Overview of the calculated mean nearest-neighbour distance, maximum zone-centre phonon frequency without LO shift and band gap of crystals that contain gallium

Calculations with r2SCAN, carried out in VASP, provided the mean nearest-neighbour distance, maximum zone-centre phonon frequency without LO shift and band gap of the 9 crystals that contain gallium given in the table. Mean atomic masses were obtained from the chemical formulas rather than from the calculations.

```
crystal             mean atomic mass (u)  mean nearest-neighbour distance (Å)  max. phonon at Γ, no LO shift (cm⁻¹)  band gap (eV)
AlGaO3 (R3c)                       28.94                               1.8799                                730.54            4.7
AlGaInP3 (P3m1)                    50.74                               2.3875                                438.48            1.5
Al2GaAs2P (I-4m2)                  50.75                               2.4181                                422.68            1.7
GaInN2 (R3m)                       53.14                               1.9968                                663.22            0.5
Ga3As2N (I-4m2)                    62.17                               2.2472                                452.28            0.0
ZrGa3 (Cu3Au type)                 75.10                               2.8933                                224.74            0.0
Ga4SbAs3 (Pmm2)                    78.18                               2.4791                                265.78            0.5
GaSnPbH (P3m1)                     99.16                               2.1606                               1354.40            0.0
GaSb2 (Pa-3)                      104.41                               2.8306                                153.71            0.0
```

The maximum zone-centre phonon frequencies without LO shift and mean nearest-neighbour distances in the table are broadly anticorrelated: crystals with a higher maximum zone-centre phonon frequency without LO shift mostly show a smaller mean nearest-neighbour distance. An exception to this trend is ZrGa3: its maximum zone-centre phonon frequency without LO shift is higher than that of GaSb2 (224.74 cm⁻¹ vs 153.71 cm⁻¹), yet its mean nearest-neighbour distance is larger (2.8933 Å vs 2.8306 Å). No conclusion about the synthesis of all of these crystals can be drawn from calculations of this type, and some of them have been described only on paper.